**Calculated values of defect formation energy and gap between filled and empty levels for zinc interstitials**

We calculated the defect formation energy and gap between filled and empty levels of 12 zinc interstitials with r2SCAN as implemented in the unnamed code, and the values are collected in the table.

\begin{tabular}{lrrrr}
\hline
crystal & crystal structure & defect & defect formation energy (eV) & gap between filled and empty levels (eV) \\
\hline
ZnCd3S4 & P-42m & Zn interstitial, −0.5\% biaxial strain in the (001) plane, cell of 33 atoms & 2.5 & 1.176 \\
MgZn3Hg2S6 & Cm & Zn interstitial, cell of 25 atoms & 1.1 & 1.141 \\
MgZn3O4 & P3m1 & Zn interstitial, cell of 33 atoms & 4.2 & 0.550 \\
ZnO & P4\_2/mnm & Zn interstitial, +3\% biaxial strain in the (001) plane, cell of 33 atoms & 5.7 & 0.463 \\
Zn5CdO6 & P3m1 & Zn interstitial, cell of 37 atoms & 1.5 & 0.319 \\
ZnHg2TeS2 & Imm2 & Zn interstitial, cell of 31 atoms & 1.1 & 0.312 \\
Zn2SeS & P-4m2 & Zn interstitial, cell of 33 atoms & 3.6 & 0.157 \\
Zn5Be2Se3S4 & R3m & Zn interstitial, cell of 57 atoms & 4.1 & 0.130 \\
MgZnCdO3 & Cm & Zn interstitial, cell of 37 atoms & 2.9 & 0.000 \\
NaZnAs & P4/nmm & Zn interstitial, cell of 25 atoms & 2.6 & 0.000 \\
ZnCdO2 & Cm & Zn interstitial, +3\% biaxial strain in the (10-10) plane, cell of 37 atoms & 0.6 & 0.000 \\
SrZnSbF & P4/nmm & Zn interstitial, cell of 33 atoms & 2.5 & 0.000 \\
\hline
\end{tabular}

In this set of crystals, the gap between filled and empty levels varied without any apparent dependence on the defect formation energy. All defects were neutral, and their energies refer to atoms exchanged with the pure elements.